I calculated the density and volume per atom of 12 crystals of space group R-3c with MACE-MPA-0+D3(BJ), running MACE, and set out the values in the table below. Unlike the other columns, the mean atomic mass requires no calculation of the kind described here, since it is fixed by the formula.

```
crystal  density (g/cm³)  mean atomic mass (u)  volume per atom (Å³)
Lu2S3                6.5                  89.2                  23.0
ZnCO3                4.3                  25.1                   9.7
LaAlSe3              5.8                  80.6                  23.2
ScInO3               5.5                  41.6                  12.5
InF3                 4.6                  43.0                  15.4
In2O3                7.1                  55.5                  13.0
AlGaO3               5.2                  28.9                   9.3
SrSnO3               6.3                  50.9                  13.5
NaNO3                2.2                  17.0                  12.6
ScAlO3               4.2                  24.0                   9.4
ScGaO3               5.2                  32.5                  10.4
Rh2O3                7.8                  50.8                  10.7
```

A higher mean atomic mass goes, in most cases, with a larger volume per atom. I note an exception in AlGaO3 and NaNO3. Although AlGaO3 has a higher mean atomic mass (28.9 u) than NaNO3 (17.0 u), its volume per atom of 9.3 Å³ is smaller than the 12.6 Å³ found for NaNO3. The 9 crystals that contain oxygen have a mean volume per atom of 11.2 Å³, the others one of 20.5 Å³.